# Electron affinity and minimum direct gap for a set of films that contain aluminium

For 11 films that contain aluminium, the electron affinity and minimum direct gap were calculated with HSE06, using VASP 6.6.1. The values are given in the table below. The geometries were taken from an earlier relaxation with PBE.

| crystal | crystal structure | film | electron affinity (eV) | minimum direct gap (eV) |
|---|---|---|---|---|
| AlInO3(100) | C2/m | 12.8 Å | 3.8 | 3.99 |
| Al5SbAs3P(010) | Imm2 | 6.1 Å | 4.9 | 0.88 |
| Al2O3(0001) | R-3c | 6.6 Å | 1.7 | 6.53 |
| AlIn4As5(010) | Cm | 6.5 Å | 4.3 | 1.44 |
| Al3AsP2(11-20) | P3m1 | 5.9 Å | 4.9 | 1.12 |
| Al5As3P2(11-20) | R3m | 8.0 Å | 4.0 | 2.19 |
| Al4SbAs3(11-20) | R3m | 10.4 Å | 4.3 | 1.54 |
| AlGa2N3(11-20) | P3m1 | 8.0 Å | 3.6 | 2.88 |
| Al4C3(11-20) | R-3m | 6.7 Å | 3.0 | 2.49 |
| AlAs(11-20) | wurtzite | 6.1 Å | 4.2 | 2.05 |
| Al3As2P(11-20) | P3m1 | 4.0 Å | 3.5 | 2.95 |

A larger electron affinity tends to go with a smaller minimum direct gap in this table. An exception is found in AlInO3(100) and Al4C3(11-20): AlInO3(100) has the larger electron affinity of the two (3.8 eV against 3.0 eV), yet its minimum direct gap is larger than that of Al4C3(11-20) (3.99 eV against 2.49 eV). A mean electron affinity of 4.3 eV is found for the 7 crystals that contain arsenic, compared with 3.0 eV for the rest.